Table of density of states near the Fermi level, mean nearest-neighbour distance and density for crystals that contain hafnium

Here we list density of states near the Fermi level, mean nearest-neighbour distance and density for 18 crystals that contain hafnium. The calculations used PBE and were run in CP2K. The mean atomic mass is not a calculated result. It follows from the formula.

```
crystal,structure,mean atomic mass (u),DOS within 0.2 eV of the Fermi level (states/eV per atom),mean nearest-neighbour distance (Å),density (g/cm³)
HfSi2C3,Imm2,45,0.336,1.83,6.2
HfVB2,P4/mmm,63,0.392,2.28,8.7
HfNb2MoN4,Pmm2,65,0.181,2.20,10.0
HfC2,P6/mmm,68,0.271,2.06,11.7
HfTiTaN3,P3m1,75,0.389,2.19,11.7
HfMoN2,P-3m1,76,0.287,2.24,11.4
Hf2MoCN2,P3m1,82,0.333,2.19,11.9
Hf4NbN5,I4/mmm,88,0.294,2.23,12.7
Hf2NbN2,R3m,96,0.370,2.24,11.8
Hf2CN,R-3m,96,0.220,2.29,13.2
Hf2TaC2N,P3m1,96,0.267,2.25,13.5
HfWC2,P-3m1,97,0.401,2.25,13.6
Hf2SiC,P4/mmm,99,0.155,2.51,10.4
HfAl,WC type,103,1.091,2.99,8.7
HfP,rock salt,105,0.414,2.62,9.7
HfPtRuSi2,I-4m2,106,0.364,2.47,11.2
Hf5As4C,R-3m,120,0.384,2.60,10.9
Hf3Nb3SnSb,R3,132,1.254,2.81,10.7
```

HfAl has the largest mean nearest-neighbour distance in the table, 2.99 Å. HfSi2C3 has the smallest mean nearest-neighbour distance, 1.83 Å. In most cases, the mean atomic mass is higher where the mean nearest-neighbour distance is larger. This is a tendency, not a rule. HfVB2 is an exception. Its mean nearest-neighbour distance is larger than that of Hf2MoCN2 (2.28 Å against 2.19 Å). Yet its mean atomic mass is lower: 63 u against 82 u. HfAl and Hf5As4C also break the trend. Mean nearest-neighbour distance: 2.99 Å for HfAl, 2.60 Å for Hf5As4C. Mean atomic mass: 103 u for HfAl, 120 u for Hf5As4C. So HfAl has the larger mean nearest-neighbour distance but the lower mean atomic mass.